For 6 elemental crystals, the minimum direct gap and mean nearest-neighbour distance given below were calculated with r2SCAN using the unnamed plane-wave code.

```
crystal        minimum direct gap (eV)  mean nearest-neighbour distance (Å)
Si (C2/m)                        0.707                                2.340
Ge (diamond)                     0.355                                2.457
Ge (P6_3/mmc)                    0.266                                2.452
C (P6_3/mmc)                     5.240                                1.537
B (R-3m)                         2.041                                1.720
Si (diamond)                     2.739                                2.357
```

Among the crystals listed, Ge (diamond) has the largest mean nearest-neighbour distance, at 2.457 Å, and C the smallest mean nearest-neighbour distance, at 1.537 Å. A larger mean nearest-neighbour distance tends to go with a smaller minimum direct gap, although not in every case.

Ge (diamond) has a larger mean nearest-neighbour distance than Ge (P6_3/mmc) (2.457 Å against 2.452 Å), yet its minimum direct gap is larger, at 0.355 eV against 0.266 eV. A close match in mean nearest-neighbour distance between Si (C2/m) (2.340 Å) and Si (diamond) (2.357 Å) does not extend to the minimum direct gap, which is 0.707 eV and 2.739 eV respectively.